For 9 films with (0001) faces that contain oxygen, the table gives the electron affinity, band gap and surface energy as calculated with LDA in VASP.

```
crystal,crystal structure,film,electron affinity (eV),band gap (eV),surface energy (J/m²)
LiNbO3(0001),R-3,13.9 Å,3.012,3.95,0.4
CdSnO3(0001),R-3,9.9 Å,4.975,1.76,0.8
La2O3(0001),P-3m1,5.9 Å,1.944,3.88,0.9
Gd2O3(0001),P-3m1,5.8 Å,3.347,2.72,1.0
MgSnO3(0001),R-3,4.6 Å,2.630,3.23,1.1
GaInO3(0001),R-3,14.0 Å,4.577,1.83,1.4
ScInO3(0001),R-3,18.9 Å,3.475,3.04,1.4
GeO2(0001),P3_121,5.6 Å,6.184,2.08,2.0
Al2O3(0001),R-3c,10.8 Å,1.907,4.76,2.1
```

Al2O3(0001) has the largest band gap in the table (4.76 eV), and CdSnO3(0001) has the smallest band gap (1.76 eV). In most cases, the crystal with the larger band gap has the smaller electron affinity. Compared with La2O3(0001), LiNbO3(0001) has a larger band gap (3.95 eV against 3.88 eV) but a larger electron affinity (3.012 eV against 1.944 eV), contrary to the trend.